**Sheets that contain chlorine: work function and maximum atomic spin moment**

Here are 9 sheets that contain chlorine with their work function and maximum atomic spin moment. The values come from PBEsol calculations run in GPAW 26.7.0.

```
crystal        work function (eV)  max. spin moment of an atom (μB)
MgFeBr3Cl                     5.1                              3.36
FeNi2Cl6                      5.5                              3.47
Ga2Ni2S4BrCl3                 5.7                              0.04
TiFeCl6                       5.7                              3.49
IrRuCl6                       5.8                              0.64
VCrCl6                        5.8                              2.72
CoCl2                         6.0                              2.43
FeCuCl4                       6.1                              3.61
CaCuCl4                       6.7                              0.53
```

At the top end for maximum atomic spin moment is FeCuCl4 with 3.61 μB. At the bottom is Ga2Ni2S4BrCl3 with 0.04 μB. I don't see any clear relation between the maximum atomic spin moment and the work function in this table. Averaged over the 4 crystals that contain iron, the maximum atomic spin moment is 3.48 μB, compared with 1.27 μB for the others.